Effective electron mass and effective hole mass for a set of crystals that contain arsenic

We calculated the effective electron mass and effective hole mass for 11 crystals that contain arsenic using PBE+D3 in SIESTA 5.4.2, and the results are gathered in the table. The crystal structures were relaxed beforehand with PBEsol, a different method from the one used for the values here.

```
crystal      structure  electron mass (mₑ)  hole mass (mₑ)
Ba2CaAs2        Cmc2_1                0.37           0.456
Ga3SbAsP            Cm                0.06           0.102
Al3In2As4P        Imm2                0.09           0.355
AlAs          wurtzite                0.30           0.302
Al3In2As2P3         Cm                0.34           0.383
AlGa2As2P           P1                0.13           0.187
Al3In2As3P2       Imm2                0.33           0.366
Al2In3As5         Imm2                0.05           0.337
Al3In2As5         Imm2                0.07           0.367
Ga6SbAs2P3          Cm                0.10           0.172
GaAs          wurtzite                0.04           0.100
```

The largest effective hole mass in the table belongs to Ba2CaAs2, at 0.456 mₑ. At the other end, GaAs has the smallest effective hole mass, at 0.100 mₑ. There is a general tendency for a larger effective electron mass to go with a larger effective hole mass. Do not expect it to hold for every pair. A case that breaks the pattern is AlAs. Its effective electron mass of 0.30 mₑ is larger than the 0.07 mₑ of Al3In2As5, and yet its effective hole mass, at 0.302 mₑ, is smaller than the 0.367 mₑ of Al3In2As5. If you separate out the 4 crystals that contain gallium, their mean effective hole mass comes to 0.140 mₑ. The remaining crystals have a mean of 0.367 mₑ.